### Mean nearest-neighbour distance, maximum zone-centre phonon frequency without LO shift and minimum optical phonon frequency across crystals that contain boron

For 10 crystals that contain boron we calculated the mean nearest-neighbour distance, maximum zone-centre phonon frequency without LO shift and minimum optical phonon frequency with r2SCAN+D3(BJ) in VASP, and the results are gathered in the table below.

| crystal | structure | mean nearest-neighbour distance (Å) | max. phonon at Γ, no LO shift (cm⁻¹) | min. optical phonon at Γ (cm⁻¹) |
|---|---|---|---|---|
| B2PN | P-6m2 | 1.68 | 1367.48 | −204.88 |
| Al3BSb2As2 | Amm2 | 2.37 | 503.91 | 50.89 |
| AlBSbN | P-6m2 | 1.99 | 956.57 | −227.25 |
| BPS4 | I222 | 1.95 | 736.44 | 83.66 |
| BS | P-3m1 | 1.82 | 1049.22 | 210.91 |
| BTe | P-3m1 | 1.99 | 999.56 | 95.25 |
| BP | wurtzite | 1.95 | 827.01 | 224.05 |
| AlBPN | P-6m2 | 1.82 | 1035.16 | −67.27 |
| InBN2 | P-4m2 | 1.78 | 899.56 | 249.71 |
| BSe | P-3m1 | 1.89 | 1043.36 | 132.06 |

We could not find any clear connection between the minimum optical phonon frequency and the mean nearest-neighbour distance in these crystals. Taken as a group, the 4 crystals that contain nitrogen have a mean minimum optical phonon frequency of −62.42 cm⁻¹, the others one of 132.80 cm⁻¹.

In the phonon table, frequencies are listed with a negative sign when they are imaginary, and any such entry means the structure is not stable in the form given here.